Mean nearest-neighbour distance, formation energy and density in crystals of space group P6_3/mcm

Values of mean nearest-neighbour distance, formation energy and density are given for 8 crystals of space group P6_3/mcm. All were obtained from PET-OMat-S calculations performed with UPET.

| crystal | mean nearest-neighbour distance (Å) | formation energy (eV/atom) | density (g/cm³) |
|---|---|---|---|
| Mn5Si3 | 2.351 | -0.40 | 6.36 |
| Hf5GaSn3 | 2.850 | -0.48 | 11.62 |
| Ta5C3 | 2.325 | 0.09 | 15.43 |
| Ta5Ge3 | 2.649 | -0.28 | 13.77 |
| Ta5Si3 | 2.610 | -0.52 | 12.72 |
| Ti5Ge3 | 2.595 | -0.70 | 5.85 |
| Ta5N6 | 2.155 | -1.19 | 13.38 |
| Nb5P6 | 2.520 | -0.65 | 5.70 |

Of the crystals listed, Hf5GaSn3 has the largest mean nearest-neighbour distance (2.850 Å) and Ta5N6 the smallest (2.155 Å). Among the crystals listed, the mean nearest-neighbour distance gives no clear indication of the formation energy.